# Crystals that contain silicon: calculated formation energy, density of states near the Fermi level and volume per atom

Using VASP, I obtained the formation energy, density of states near the Fermi level and volume per atom of 7 crystals that contain silicon at the PBEsol level. These calculated values are listed in the table.

```
crystal	formation energy (eV/atom)	DOS within 0.2 eV of the Fermi level (states/eV per atom)	volume per atom (Å³)
BSi2Sb (I-42d)	0.1329	0.094	18.3
Au3Si (Fm-3m)	0.1179	0.183	16.7
MnCoSi (half-Heusler)	-0.1078	0.777	12.8
TiAgSi2 (P4/nmm)	-0.3305	0.448	14.9
Ti2Mo2Si3Ge (Pm)	-0.4065	0.484	14.8
Ti2NbSi2Ge (P2/m)	-0.5244	0.576	15.2
NiIr3Si3Ge (Pm)	-0.6139	0.261	14.0
```

In this set, the volume per atom is largest for BSi2Sb and smallest for MnCoSi, at 18.3 Å³ and 12.8 Å³ respectively. The volume per atom and the density of states near the Fermi level broadly run against each other in this table. A larger volume per atom usually comes with a lower density of states near the Fermi level. I find a departure from this tendency in Ti2NbSi2Ge and NiIr3Si3Ge. The volume per atom is 15.2 Å³ for Ti2NbSi2Ge and 14.0 Å³ for NiIr3Si3Ge, so it is larger for Ti2NbSi2Ge, yet the density of states near the Fermi level of Ti2NbSi2Ge, 0.576 states/eV per atom, is higher than the 0.261 states/eV per atom of NiIr3Si3Ge.

The calculations do not indicate which of these crystals can be synthesized, and some of them are purely hypothetical.